Computed maximum zone-centre phonon frequency without LO shift, minimum optical phonon frequency and band gap, crystals that contain magnesium

The table below lists the maximum zone-centre phonon frequency without LO shift, minimum optical phonon frequency and band gap of 6 crystals that contain magnesium, which I calculated with PBE+D4 in VASP. The mean atomic mass needs no calculation beyond the formula itself.

```
crystal,"max. phonon at Γ, no LO shift (cm⁻¹)",min. optical phonon at Γ (cm⁻¹),band gap (eV),mean atomic mass (u)
Li2MgO2 (P-3m1),608.51,298.3,5.0,14
MgCl2 (CdI2 type),347.54,156.0,5.6,32
MgBr2 (CdI2 type),302.24,93.2,4.4,61
MgI2 (R-3m),265.56,64.5,3.2,93
MgI2 (CdI2 type),265.33,66.4,3.5,93
MgZn (WC type),257.91,134.2,0.0,45
```

On the whole, the band gap is larger where the maximum zone-centre phonon frequency without LO shift is higher. An exception is Li2MgO2: its maximum zone-centre phonon frequency without LO shift is higher than that of MgCl2 (608.51 cm⁻¹ against 347.54 cm⁻¹), yet its band gap is smaller (5.0 eV against 5.6 eV). Going down the group in the series MgCl2 5.6 eV, MgBr2 4.4 eV, MgI2 (CdI2 type) 3.5 eV, the band gap falls at every step.